Calculations with PBE in FLEUR gave the maximum atomic spin moments of 16 crystals that contain cobalt. The table shows the results. The mean atomic mass is not a calculated result. It follows from the formula.

\begin{tabular}{lrrr}
\hline
crystal & structure & mean atomic mass (u) & max. spin moment of an atom (μB) \\
\hline
CoNiB2 & P4/mmm & 34.8 & 0.58 \\
MnCoSi & Pnma & 47.3 & 2.94 \\
Fe3Co2Ni & Cmmm & 57.3 & 2.78 \\
Fe2Co3 & I4/mmm & 57.7 & 2.77 \\
Fe2Co7Ni & P3m1 & 58.3 & 2.42 \\
MnCo7 & Cmm2 & 58.4 & 2.64 \\
FeCo7 & Pmm2 & 58.5 & 2.48 \\
CdCo3N & Pm-3m & 60.6 & 1.10 \\
CoCu & P4/mmm & 61.2 & 1.72 \\
CoCu3 & Cu3Au type & 62.4 & 1.46 \\
Co3Mo & P6\_3/mmc & 68.2 & 0.33 \\
Co3Rh & Cmmm & 69.9 & 1.86 \\
Co2NiAg & Pmm2 & 71.1 & 1.82 \\
Fe3Co4Pd5 & Pmmm & 77.9 & 3.09 \\
CoIrMo6 & Pm-3 & 103.4 & 1.18 \\
CoCuPt2 & P-6m2 & 128.2 & 1.99 \\
\hline
\end{tabular}

The maximum atomic spin moment is largest for Fe3Co4Pd5, at 3.09 μB. It is smallest for Co3Mo, at 0.33 μB. The mean atomic mass and the maximum atomic spin moment show no clear relation in this table. The 5 crystals that contain iron have a mean maximum atomic spin moment of 2.71 μB. The others have a mean of 1.60 μB.